What follows is a set of 6 crystals that contain oxygen, with the maximum atomic spin moment and degree of spin polarisation near the Fermi level of each worked out by calculation with PBE in VASP 6.6.1. Each structure had first been relaxed with PBEsol, a separate method from that used for the calculations themselves.

```
crystal	structure	max. spin moment of an atom (μB)	degree of spin polarisation (%)
VPb2BiO6	P4/mmm	0.9	54.95
Ba2VBiO6	Pm	0.5	74.86
Ba2VSbO6	Pm	0.6	74.99
VPb2SbO6	P4/mmm	1.5	82.19
Ca2TiMnO6	P4/mmm	2.6	91.16
Ca2TiCrO6	P4/mmm	1.8	99.67
```

A larger maximum atomic spin moment tends to go with a higher degree of spin polarisation near the Fermi level in this table. The trend is not without exceptions. The maximum atomic spin moment of VPb2BiO6 is larger than that of Ba2VBiO6, 0.9 μB compared with 0.5 μB, but the degree of spin polarisation near the Fermi level of VPb2BiO6 is lower: 54.95 % against 74.86 %. For maximum atomic spin moment, Ca2TiMnO6 sits at the upper end of the table with 2.6 μB and Ba2VBiO6 at the lower end with 0.5 μB.

These results do not reveal whether each crystal can be produced in practice. A few of them exist only on paper.